The maximum shift of a host atom, density of states near the Fermi level and defect formation energy given here for 11 hydrogen interstitials were calculated, with PBE as the method and VASP as the code.

| crystal | crystal structure | defect | max. shift of a host atom (Å) | DOS within 0.4 eV of the Fermi level (states/eV per atom) | defect formation energy (eV) |
|---|---|---|---|---|---|
| Ti | hcp | H interstitial, +2.4% biaxial strain in the (0001) plane, cell of 37 atoms | 0.05 | 1.27 | -0.45 |
| MnPt3 | Cu3Au type | H interstitial, cell of 33 atoms | 0.07 | 0.75 | 0.46 |
| RhO2 | P4_2/mnm | H interstitial, cell of 25 atoms | 0.30 | 0.56 | -0.62 |
| Hf5Si3 | P6_3/mcm | H interstitial, cell of 33 atoms | 0.02 | 0.53 | -0.22 |
| IrO2 | P4_2/mnm | H interstitial, cell of 25 atoms | 0.29 | 0.46 | 0.20 |
| AlMo3 | Pm-3n | H interstitial, cell of 33 atoms | 0.06 | 0.45 | 0.45 |
| YCoIrSi2 | I-4m2 | H interstitial, cell of 26 atoms | 0.07 | 0.45 | 0.26 |
| PtSi | Pnma | H interstitial, cell of 33 atoms | 0.20 | 0.27 | 1.60 |
| Sr2TiTaO6 | P4/mmm | H interstitial, cell of 31 atoms | 0.21 | 0.25 | 2.79 |
| Ta2NbN3 | Pmc2_1 | H interstitial, cell of 25 atoms | 0.04 | 0.17 | 0.85 |
| TaN | WC type | H interstitial, cell of 37 atoms | 0.07 | 0.07 | 1.12 |

Of all entries, the H interstitial in RhO2 has the largest maximum shift of a host atom (0.30 Å), while the H interstitial in Hf5Si3 has the smallest (0.02 Å). The defect formation energy does not follow the maximum shift of a host atom in any clear way in this set.